**Platinum-doped crystals: distance to the site's neighbours and change in volume per atom**

Below are the distance to the site's neighbours and change in volume per atom of 13 platinum-doped crystals. All values were calculated with PBEsol, using GPAW.

| crystal | crystal structure | defect | mean distance to neighbours (Å) | change in volume (%) |
|---|---|---|---|---|
| Al6CoCu2Ag | P3m1 | Pt-doped, cell of 30 atoms | 2.6724 | 1.00 |
| RuGe | CsCl type | Pt-doped, cell of 32 atoms | 2.6668 | 0.88 |
| Nb4NiSi | P4/mcc | Pt-doped, cell of 24 atoms | 2.6360 | 1.72 |
| InAuTe2 | R3m | Pt-doped, cell of 28 atoms | 2.5793 | −0.97 |
| AlGaAu | R-3m | Pt-doped, cell of 24 atoms | 2.5530 | −0.68 |
| Ti4Co7Ge6 | Im-3m | Pt-doped, cell of 34 atoms | 2.4648 | 2.09 |
| TiNiSi4 | P4/mmm | Pt-doped, cell of 24 atoms | 2.4608 | 2.33 |
| ZrIr2MoSi2 | Pmn2_1 | Pt-doped, cell of 24 atoms | 2.4584 | 0.27 |
| CoSi2 | R-3m | Pt-doped, −1% biaxial strain in the (111) plane, cell of 24 atoms | 2.4411 | 2.07 |
| Na2Cd3S4 | P-43m | Pt-doped, cell of 36 atoms | 2.3978 | −2.19 |
| YFe2Si2 | I4/mmm | Pt-doped, cell of 25 atoms | 2.3776 | 1.35 |
| CoP3 | Im-3 | Pt-doped, cell of 32 atoms | 2.3445 | 2.33 |
| Cs2PdF6 | Fm-3m | Pt-doped, cell of 36 atoms | 1.9442 | 0.18 |

No clear connection between the distance to the site's neighbours and the change in volume per atom can be seen here. The largest distance to the site's neighbours belongs to Pt-doped Al6CoCu2Ag (2.6724 Å), the smallest distance to the site's neighbours to Pt-doped Cs2PdF6 (1.9442 Å).